Computed ionisation energy, minimum direct gap and electron affinity across films with (100) faces

Here you will find 7 films with (100) faces with their ionisation energy, minimum direct gap and electron affinity, each value calculated using revPBE as implemented in VASP. The geometries used here come from an earlier relaxation with PBEsol, not with the method that produced the tabulated values.

```
crystal          crystal structure                    film  ionisation energy (eV)  minimum direct gap (eV)  electron affinity (eV)
TiO2(100)                     Pbcn                   9.1 Å                     7.6                      2.5                   5.157
CsHF2(100)                       –   9 Å, F at the surface                     7.3                      6.3                   0.967
CaLi2SiO4(100)               I-42m                  12.6 Å                     6.7                      4.1                   2.647
Cs3H3Br2F4(100)                  –  9 Å, Br at the surface                     6.2                      4.3                   1.883
YAlO3(100)                    Pnma                   5.3 Å                     5.6                      3.3                   2.286
SiGe(100)                     Iba2         6.8 Å, H-capped                     4.2                      0.9                   3.596
NaCuSe(100)                 P4/nmm                   6.0 Å                     3.3                      0.4                   2.917
```

- The largest electron affinity in the table belongs to TiO2(100), at 5.157 eV. At the other end, CsHF2(100) has the smallest electron affinity, at 0.967 eV.
- Looking down the table, you will see that a smaller electron affinity mostly comes with a larger minimum direct gap, although not in every case.
- The trend does not hold for TiO2(100) compared with NaCuSe(100). Although TiO2(100) has the larger minimum direct gap, 2.5 eV against 0.4 eV, its electron affinity of 5.157 eV is larger than the 2.917 eV of NaCuSe(100).